## Summary of band gap and net spin moment per atom across crystals of four elements

Calculated band gap and net spin moment per atom for 12 crystals of four elements are tabulated here. Method: PBE0, program: VASP. Geometries come from an earlier relaxation with PBE. Unlike the other columns, the mean atomic mass needs no calculation: the formula fixes it.

```
crystal    structure  mean atomic mass (u)  band gap (eV)  net moment per atom (μB)
Gd4SeSO4        P2/m                  80.4           4.29                     2.800
LuFeBi2O6         R3                  74.5           4.00                     0.500
LaFeBi2O6         R3                  70.9           3.80                     0.500
Ba2GdSbO6      Fm-3m                  65.0           5.87                     0.700
ScFeBi2O6         R3                  61.5           4.08                     0.500
VMn2BiO7          Cm                  43.8           2.85                     0.727
Cr4AlCuS8      F-43m                  39.6           2.28                     0.857
K2MgCrF6      I4/mmm                  26.8           5.20                     0.400
V2CdP4O14        P-1                  26.8           3.81                     0.191
Na5CoSO2      P4/mmm                  26.4           3.21                     0.222
LiTiFeO4        Imm2                  24.9           3.92                     0.000
V2ZnP4O14        P-1                  24.5           3.88                     0.191
```

Of all entries, Gd4SeSO4 has the largest net spin moment per atom at 2.800 μB, while LiTiFeO4 has the smallest at 0.000 μB. The mean atomic mass and the net spin moment per atom tend to rise together, with some exceptions. LuFeBi2O6 and Cr4AlCuS8 run against this: LuFeBi2O6 has the higher mean atomic mass (74.5 u against 39.6 u), yet its net spin moment per atom is smaller, 0.500 μB against 0.857 μB. Likewise, LaFeBi2O6 has a higher mean atomic mass than VMn2BiO7 (70.9 u against 43.8 u) while its net spin moment per atom (0.500 μB) is smaller than that of VMn2BiO7 (0.727 μB). Mean net spin moment per atom: 1.293 μB for the 3 crystals that contain sulfur, 0.412 μB for the rest.

Caveat: the calculations say nothing on whether all these crystals can be made, and some are paper crystals only.